Crystals that contain tantalum: density, band gap and effective electron mass

Below are 8 crystals that contain tantalum with their density, band gap and effective electron mass. The values come from PBEsol calculations run in VASP.

```
crystal       structure  density (g/cm³)  band gap (eV)  electron mass (mₑ)
Ta3AgO8            Pmmn             7.74          1.462                 1.1
TaGe2BiO6          Amm2             6.92          2.102                 1.1
LiTaO3             Pnma             7.71          2.570                 1.0
YTaO4            Pmn2_1             4.25          4.389                 1.0
Ta2CuAgO6           R32             9.14          0.770                 0.6
TaNbO4F2           Pmmm             5.16          1.147                 0.6
YTaNi2Sn2           R3m             9.12          0.334                 0.4
TaIrSi     half-Heusler            12.99          0.756                 0.2
```

YTaO4 has the largest band gap in the table, 4.389 eV. The smallest band gap belongs to YTaNi2Sn2, at 0.334 eV. Crystals with a larger band gap tend to have a larger effective electron mass as well. Compare LiTaO3 with Ta3AgO8. With 2.570 eV against 1.462 eV, LiTaO3 has the larger band gap. Its effective electron mass, however, is smaller, at 1.0 mₑ against 1.1 mₑ. Calculations of this kind do not show whether all of these crystals can be made. Some of them exist only on paper.